**Table of density and mean nearest-neighbour distance for crystals of space group R-3m**

The table lists density and mean nearest-neighbour distance for 15 crystals of space group R-3m, calculated with PBEsol in GPAW 26.7.0.

```
crystal      density (g/cm³)  mean nearest-neighbour distance (Å)
AlSi2                    2.7                                2.508
KNaF2                    2.7                                2.439
Li6ScPb                  3.1                                2.783
B6As                     3.6                                1.781
Cs4HfTiCl12              3.7                                2.663
InCuBr4                  5.2                                2.366
CuSbS2                   5.7                                2.578
V2CO                     5.9                                2.038
SrCd2As2                 6.0                                2.743
SnSb3                    7.0                                2.924
ZrNbC2                   7.4                                2.256
FeNi                     8.7                                2.481
FeCo                     8.8                                2.484
ZnPd                    10.1                                2.592
HfMoC2                  11.2                                2.212
```

In this set, density shows no clear dependence on mean nearest-neighbour distance.